### Calculated density of states near the Fermi level and work function for films that contain carbon

For 15 films that contain carbon we calculated density of states near the Fermi level and work function with PBEsol, using SIESTA, and collected the results in the table. The geometries were taken from an earlier relaxation with PBE.

| crystal | crystal structure | film | DOS within 0.2 eV of the Fermi level (states/eV per atom) | work function (eV) |
|---|---|---|---|---|
| TiNbC2(10-10) | R-3m | 4.5 Å | 0.691 | 3.953 |
| TaSiC2(10-10) | P6_3mc | 5.6 Å | 0.414 | 3.920 |
| TaNbCN(100) | Imm2 | 7.5 Å | 0.676 | 3.900 |
| TaVC2(110) | P4/mmm | 10.9 Å | 0.528 | 3.833 |
| TaNb2C3(001) | Immm | 14.3 Å | 0.401 | 3.763 |
| Ti3WC4(11-20) | R-3m | 6.1 Å | 0.406 | 3.702 |
| NbC(001) | rock salt | 11.2 Å | 0.360 | 3.661 |
| Hf2TaC3(001) | I4/mmm | 6.9 Å | 0.254 | 3.344 |
| Ta2C(10-10) | CdI2 type | 13.5 Å | 0.622 | 3.171 |
| Ti4CN(100) | Cmmm | 7.1 Å | 1.012 | 3.116 |
| HfTi2CN2(110) | I4/mmm | 6.6 Å | 0.288 | 3.022 |
| Ti6CN5(100) | C2/m | 9.0 Å | 0.410 | 2.924 |
| Ti2C(11-20) | R-3m | 4.6 Å | 1.190 | 2.737 |
| Hf6C5(110) | C2/m | 9.4 Å | 0.409 | 2.411 |
| Zr3CN2(001) | I4/mmm | 20.9 Å | 0.256 | 2.345 |

For the density of states near the Fermi level, the two ends of the table are Hf2TaC3(001) at 0.254 states/eV per atom and Ti2C(11-20) at 1.190 states/eV per atom. In this table, the density of states near the Fermi level and the work function are not related in any clear way.